# Calculated values: formation energy, volume per atom and density of crystals that contain fluorine

Listed below are the formation energy, volume per atom and density of 11 crystals that contain fluorine. All values were calculated with SevenNet-0 in SevenNet.

| crystal | structure | formation energy (eV/atom) | volume per atom (Å³) | density (g/cm³) |
|---|---|---|---|---|
| KAlF4 | I-4m2 | -3.24 | 16.53 | 2.378 |
| SrLiAlF6 | P-31c | -3.56 | 13.27 | 3.274 |
| Li2AgF6 | P4_2/mnm | -1.76 | 11.83 | 3.676 |
| Mg3CdF8 | Cmmm | -3.15 | 12.43 | 3.755 |
| Ti4H7F | P-43m | -0.77 | 7.44 | 4.048 |
| La2Y2N3F3 | Pm | -2.47 | 17.38 | 5.301 |
| CsAgF2 | R-3m | -1.74 | 21.11 | 5.481 |
| Zr3SnO4F6 | Fm-3m | -3.24 | 12.05 | 5.615 |
| CdPbF4 | R-3m | -2.24 | 15.71 | 6.971 |
| YTaN2F2 | P-4m2 | -2.19 | 12.23 | 7.600 |
| Bi4N3F3 | C2/m | -0.62 | 17.63 | 8.807 |

The volume per atom is largest for CsAgF2 (21.11 Å³) and smallest for Ti4H7F (7.44 Å³). In this set, the volume per atom does not follow the density in any clear way. Density is the mean atomic mass divided by the volume per atom. With mass in u and volume in Å³, multiplying by 1.6605 gives g/cm³.